## Calculated density of states near the Fermi level and work function of films with (11-20) faces that contain tellurium

For 7 films with (11-20) faces that contain tellurium, the density of states near the Fermi level and work function below were calculated with PBE in GPAW. The structures had been relaxed beforehand with a different method, PBEsol.

| crystal | crystal structure | film | DOS within 0.2 eV of the Fermi level (states/eV per atom) | work function (eV) |
|---|---|---|---|---|
| AgSbTe2(11-20) | R-3m | 8.6 Å | 0.17 | 4.31 |
| SnTeSe(11-20) | P3m1 | 6.2 Å | 0.32 | 4.74 |
| PtTeSe(11-20) | P3m1 | 5.9 Å | 0.33 | 5.08 |
| PtTe(11-20) | R-3m | 7.9 Å | 0.50 | 4.75 |
| RhTe2(11-20) | CdI2 type | 9.8 Å | 0.60 | 4.82 |
| InAgTeS(11-20) | R3m | 5.9 Å | 0.61 | 4.71 |
| NiTe(11-20) | NiAs type | 7.9 Å | 0.63 | 4.56 |

Sorting by work function does not sort the crystals by density of states near the Fermi level in any clear way. The highest density of states near the Fermi level belongs to NiTe(11-20), at 0.63 states/eV per atom, and the lowest density of states near the Fermi level to AgSbTe2(11-20), at 0.17 states/eV per atom. SnTeSe(11-20) and InAgTeS(11-20) nearly match in work function (4.74 eV, 4.71 eV). In density of states near the Fermi level they clearly do not (0.32 states/eV per atom, 0.61 states/eV per atom).